# Crystals of space group Cm: computed minimum direct gap and density

We calculated the minimum direct gap and density of 14 crystals of space group Cm. The method was PBE, and the program was GPAW. The results are in the table. The mean atomic mass came from the formula alone, not from the calculations. The results did not tell us which crystals can be made. Some of them exist only on paper.

| crystal | minimum direct gap (eV) | density (g/cm³) | mean atomic mass (u) |
|---|---|---|---|
| Si3Ge5 | 0.21 | 4.128 | 55.9 |
| Al4InAs2P3 | 1.44 | 3.380 | 46.6 |
| Ge2Sb2Te3Se2 | 0.31 | 5.604 | 103.3 |
| Si4GeC5 | 2.01 | 3.740 | 24.5 |
| Si3Ge | 0.41 | 2.844 | 39.2 |
| Na3Tl2Ag3Se4 | 1.12 | 5.523 | 93.1 |
| Zn3BeTe4 | 1.59 | 5.394 | 89.4 |
| Si9Ge5 | 0.94 | 3.379 | 44.0 |
| KScCd2F8 | 3.67 | 3.310 | 38.4 |
| Ge3SnTe3Se | 0.53 | 5.892 | 99.8 |
| Li4SiGeSe6 | 1.78 | 3.455 | 50.2 |
| Si6GeSn | 0.64 | 3.310 | 45.0 |
| Pb6Se5S | 1.17 | 6.424 | 139.2 |
| Al2GaInN4 | 1.58 | 4.960 | 36.8 |

Pb6Se5S had the highest density in the table, 6.424 g/cm³. Si3Ge had the lowest, 2.844 g/cm³. We saw a tendency in the table. Where the mean atomic mass was higher, the density was mostly higher too. Si6GeSn went against this. Its mean atomic mass was higher than that of Si4GeC5 (45.0 u against 24.5 u). Yet its density was lower: 3.310 g/cm³ against 3.740 g/cm³. Si6GeSn had heavier atoms than Si4GeC5 but a lower density. The reason was space. The volume per atom was 22.6 Å³ for Si6GeSn and 10.9 Å³ for Si4GeC5. Dividing mass by this volume put Si6GeSn behind.